## Poisson's ratio and formation energy of crystals of space group P2_1/m

We ran PET-MAD-S 1.6 calculations in UPET on 9 crystals of space group P2_1/m, and what you see in the table are the resulting Poisson's ratio and formation energy.

| crystal | Poisson's ratio | formation energy (eV/atom) |
|---|---|---|
| BaSrZn2N2F2 | 0.334 | -1.764 |
| Sb2Te2S | 0.251 | -0.154 |
| NbMoTe3 | 0.270 | -0.328 |
| Ba2HI2F | 0.260 | -2.421 |
| Sb2Te2Se | 0.221 | -0.175 |
| PtIrSi2 | 0.268 | -0.770 |
| CuAg2Sn | 0.386 | 0.068 |
| SrAgBiSe3 | 0.289 | -0.983 |
| CdSb2 | 0.289 | 0.053 |

Poisson's ratio and formation energy don't seem to be connected in any clear way for these crystals. The formation energy spans from -2.421 eV/atom for Ba2HI2F up to 0.068 eV/atom for CuAg2Sn. For the formation energy, the 3 crystals that contain antimony give a mean of -0.092 eV/atom, and all the others a mean of -1.033 eV/atom. So a word of caution: whether every crystal here can be made is not something these calculations show, and a few are known only on paper.